**Calculated values: maximum atomic spin moment, volume per atom and formation energy of crystals of space group Cmcm**

Calculations with PBE+U, performed in VASP, provide the maximum atomic spin moment, volume per atom and formation energy of the 9 crystals of space group Cmcm shown below.

```
crystal    max. spin moment of an atom (μB)  volume per atom (Å³)  formation energy (eV/atom)
SrLi2V2O7                               0.0                 10.69                      -2.562
TiMnCoO4                                4.6                 12.40                      -2.382
KNaMnO3                                 3.0                 14.41                      -1.849
InFeO3                                  4.2                 12.25                      -1.842
Cr2CdO5                                 2.2                 12.39                      -1.772
KNiCuO2                                 1.3                 14.86                      -0.918
EuGa3Ir2                                6.7                 19.07                      -0.563
Eu2Ga9Ir3                               6.7                 17.78                      -0.556
K2EuIn7                                 6.8                 31.17                      -0.261
```

There is a general tendency for the formation energy to be higher when the volume per atom is larger. The tendency does not hold for TiMnCoO4 and InFeO3: TiMnCoO4 has the larger volume per atom of the two, 12.40 Å³ against 12.25 Å³, but its formation energy, -2.382 eV/atom, is lower than that of InFeO3, -1.842 eV/atom.